**Crystals that contain nitrogen: minimum direct gap, effective hole mass and effective electron mass**

For 7 crystals that contain nitrogen, the minimum direct gap, effective hole mass and effective electron mass were calculated in VASP at the r2SCAN+rVV10 level and are listed in the table. All calculations start from structures relaxed with PBE+D3(BJ). The mean atomic mass is not a calculated result. It follows from the formula.

| crystal | minimum direct gap (eV) | mean atomic mass (u) | hole mass (mₑ) | electron mass (mₑ) |
|---|---|---|---|---|
| Hf2BrN2Cl (R3m) | 2.81 | 83 | 1.1 | 0.905 |
| AlB3P2N2 (Pmm2) | 1.41 | 19 | 0.4 | 0.477 |
| GaBPN (P-6m2) | 1.05 | 31 | 0.3 | 0.245 |
| ZnSiN2 (R3m) | 1.05 | 30 | 0.7 | 0.244 |
| GaB5Sb3N3 (C2) | 1.02 | 44 | 0.3 | 0.539 |
| ZrHfI2N2 (R3m) | 2.28 | 92 | 0.6 | 0.865 |
| Al2BAsN4 (Cm) | 2.07 | 24 | 1.0 | 1.105 |

The 4 crystals that contain boron have a mean effective hole mass of 0.5 mₑ, the others one of 0.8 mₑ. The minimum direct gap and the effective hole mass tend to rise together: where the minimum direct gap is larger, the effective hole mass is usually larger. The tendency does not hold for AlB3P2N2 and ZnSiN2. With a minimum direct gap of 1.41 eV against 1.05 eV, AlB3P2N2 still has an effective hole mass of 0.4 mₑ, which is smaller than the 0.7 mₑ of ZnSiN2.